**A look at density, volume per atom and band gap in crystals that contain oxygen**

Using GPAW and PBEsol, we calculated the density, volume per atom and band gap for 11 crystals that contain oxygen, and the table shows the results.

```
crystal              density (g/cm³)  volume per atom (Å³)  band gap (eV)
SiO2 (P6_422)                  2.372                 14.02          5.474
Mg4TiSnO8 (P2/m)               4.355                 10.67          2.812
NaHfNbPbO6 (F-43m)             7.537                 13.16          2.595
SnO2 (P2_13)                   3.893                 21.43          2.184
MgZn2CdGe2O8 (Imm2)            5.775                 11.11          1.223
Zn3CdSO3 (Pm)                  5.471                 14.74          0.197
TaPb2BiO6 (Pmna)               9.959                 15.01          0.000
Ti3WO8 (Cmmm)                  5.927                 10.63          0.000
Pb2SO (R-3m)                   9.140                 21.00          0.000
CoPdO2 (R-3m)                  8.062                 10.16          0.000
CdCuO2 (P-4m2)                 7.382                 11.69          0.000
```

- Look down the table and a trend appears: crystals whose density is higher usually have a band gap that is smaller.
- Not every crystal fits. NaHfNbPbO6 has a density of 7.537 g/cm³ and Zn3CdSO3 one of 5.471 g/cm³, so the density of NaHfNbPbO6 is higher. Yet the band gap of NaHfNbPbO6 is larger: 2.595 eV against 0.197 eV.
- Of all the crystals here, TaPb2BiO6 has the highest density (9.959 g/cm³) and SiO2 the lowest (2.372 g/cm³).
- The 3 crystals that contain lead have a mean density of 8.879 g/cm³, compared with 5.405 g/cm³ for the rest.

With PBEsol, calculated band gaps are usually lower than the measured ones.